**Maximum gap near the Fermi level, distance to the site's neighbours, substitution energy and change in volume per atom of tin-doped crystals**

Listed below are 7 tin-doped crystals together with their maximum gap near the Fermi level, distance to the site's neighbours, substitution energy and change in volume per atom, as obtained from calculations with PBEsol in the unnamed code.

| crystal | crystal structure | defect | max. gap near the Fermi level (eV) | mean distance to neighbours (Å) | substitution energy (eV) | change in volume (%) |
|---|---|---|---|---|---|---|
| BaCd2P2 | P-3m1 | Sn-doped, cell of 30 atoms | 0.31 | 2.81 | 1.601 | 2.22 |
| Al3CuP2Se2 | P-4m2 | Sn-doped, cell of 32 atoms | 0.52 | 2.57 | 2.592 | 2.32 |
| AlCu2BS4 | I-4 | Sn-doped, cell of 32 atoms | 0.61 | 2.54 | 2.920 | 2.76 |
| Ge | P4_32_12 | Sn-doped, cell of 48 atoms | 0.57 | 2.63 | 0.255 | 0.90 |
| KNbO3 | Amm2 | Sn-doped, cell of 40 atoms | 2.21 | 2.07 | 5.690 | 0.35 |
| GeO2 | Pbcn | Sn-doped, cell of 24 atoms | 1.74 | 2.03 | 0.394 | 3.59 |
| Al2InP3 | P3m1 | Sn-doped, −2.4% biaxial strain in the (0001) plane, cell of 24 atoms | 0.90 | 2.50 | 0.965 | 0.49 |

As a rule, though not without exceptions, a larger maximum gap near the Fermi level is accompanied by a smaller distance to the site's neighbours. The trend does not hold for all pairs. The maximum gap near the Fermi level of Sn-doped Ge is larger than that of Sn-doped Al3CuP2Se2 (0.57 eV against 0.52 eV), but its distance to the site's neighbours is larger (2.63 Å against 2.57 Å). For the rest of the table the mean maximum gap near the Fermi level is 1.28 eV, whereas for the 3 crystals that contain phosphorus it is 0.58 eV.

Each defect is taken as neutral. The energies assume that atoms are exchanged with the pure elements.